### Films that contain europium and their calculated mean nearest-neighbour distance and maximum atomic spin moment

Calculated values of the mean nearest-neighbour distance and maximum atomic spin moment are reported for 6 films that contain europium. VASP was used throughout, with PBE as the method.

```
crystal         crystal structure    film  mean nearest-neighbour distance (Å)  max. spin moment of an atom (μB)
EuMg(110)               CsCl type  11.3 Å                                 3.39                             6.684
EuS(001)                rock salt   5.8 Å                                 2.87                             6.612
EuCd2As2(0001)              P-3m1  14.5 Å                                 2.79                             6.603
EuGe2(11-20)               P6/mmm   6.6 Å                                 2.78                             6.580
EuO(001)                rock salt   5.1 Å                                 2.35                             6.559
EuCo2Si2(101)              I4/mmm   7.3 Å                                 2.35                             6.490
```

Crystals with a larger maximum atomic spin moment tend to have a larger mean nearest-neighbour distance as well.